Using PET-MAD-S 1.6 as implemented in UPET 0.3.1, we computed the formation energy, density and volume per atom of 8 crystals that contain zinc. The table below summarizes these values. The mean atomic mass listed here is fixed by the formula and is therefore not an outcome of the calculations.

```
crystal             formation energy (eV/atom)  density (g/cm³)  mean atomic mass (u)  volume per atom (Å³)
Mg2ZnHgTe3S (Pmm2)                     −0.8110            5.077                  91.2                 29.82
ZnCdCu4Ge2Te8 (C2)                     −0.2313            5.921                  99.9                 28.01
Zn3Cd3Te2C2 (Cmm2)                      0.3553            6.740                  81.3                 20.02
VZn2BAs4 (I-4)                         −0.0467            5.186                  61.5                 19.70
Zn2In3Ag3 (P-6m2)                       0.0327            8.652                  99.9                 19.16
ZnSnN2 (Ima2)                           0.3025            5.214                  53.0                 16.89
LiZn (R-3m)                            −0.1237            4.169                  36.2                 14.40
Zn3CdF8 (Pm-3m)                        −2.4664            5.781                  38.4                 11.02
```

Among these crystals, Mg2ZnHgTe3S has the largest volume per atom at 29.82 Å³, while Zn3CdF8 has the smallest at 11.02 Å³. In general, the volume per atom is larger where the mean atomic mass is higher, although the trend is not strict. An exception is Zn2In3Ag3: its mean atomic mass is higher than that of Zn3Cd3Te2C2 (99.9 u against 81.3 u), yet its volume per atom is smaller (19.16 Å³ against 20.02 Å³). Of the entries, 3 crystals contain tellurium, and their mean volume per atom is 25.95 Å³, whereas the remaining crystals average 16.23 Å³. It should be kept in mind that the calculations say nothing about whether each of these crystals can actually be made, and some are known only on paper.